**Calculated density, effective electron mass and maximum zone-centre phonon frequency without LO shift for crystals of space group I-4m2 that contain oxygen**

The density, effective electron mass and maximum zone-centre phonon frequency without LO shift of 9 crystals of space group I-4m2 that contain oxygen were computed in CP2K at the PBE level and are listed here.

```json
[
  {"crystal": "Li2YInO4", "density (g/cm³)": 4.8, "electron mass (mₑ)": 0.39, "max. phonon at Γ, no LO shift (cm⁻¹)": 503.8},
  {"crystal": "ZrGeO4", "density (g/cm³)": 4.8, "electron mass (mₑ)": 0.62, "max. phonon at Γ, no LO shift (cm⁻¹)": 690.9},
  {"crystal": "SnSiO4", "density (g/cm³)": 5.0, "electron mass (mₑ)": 0.28, "max. phonon at Γ, no LO shift (cm⁻¹)": 807.0},
  {"crystal": "YTaSi2O8", "density (g/cm³)": 5.6, "electron mass (mₑ)": 1.97, "max. phonon at Γ, no LO shift (cm⁻¹)": 1027.0},
  {"crystal": "ZrHfSi2O8", "density (g/cm³)": 5.7, "electron mass (mₑ)": 2.15, "max. phonon at Γ, no LO shift (cm⁻¹)": 979.4},
  {"crystal": "ScTaO4", "density (g/cm³)": 6.0, "electron mass (mₑ)": 0.49, "max. phonon at Γ, no LO shift (cm⁻¹)": 665.5},
  {"crystal": "ZrHfGe2O8", "density (g/cm³)": 6.3, "electron mass (mₑ)": 0.49, "max. phonon at Γ, no LO shift (cm⁻¹)": 852.6},
  {"crystal": "TaSi2BiO8", "density (g/cm³)": 6.7, "electron mass (mₑ)": 1.22, "max. phonon at Γ, no LO shift (cm⁻¹)": 1014.0},
  {"crystal": "Hf2SiSnO8", "density (g/cm³)": 7.3, "electron mass (mₑ)": 0.58, "max. phonon at Γ, no LO shift (cm⁻¹)": 913.0}
]
```

Of all entries, YTaSi2O8 reaches the highest maximum zone-centre phonon frequency without LO shift (1027.0 cm⁻¹) and Li2YInO4 the lowest (503.8 cm⁻¹). Crystals with a larger effective electron mass mostly have a higher maximum zone-centre phonon frequency without LO shift as well. The tendency fails for ZrGeO4 and ZrHfGe2O8. Although ZrGeO4 has the larger effective electron mass, 0.62 mₑ against 0.49 mₑ, its maximum zone-centre phonon frequency without LO shift of 690.9 cm⁻¹ is lower than the 852.6 cm⁻¹ of ZrHfGe2O8. Averaged over the 5 crystals that contain silicon, the maximum zone-centre phonon frequency without LO shift is 948.1 cm⁻¹, against 678.2 cm⁻¹ for the rest.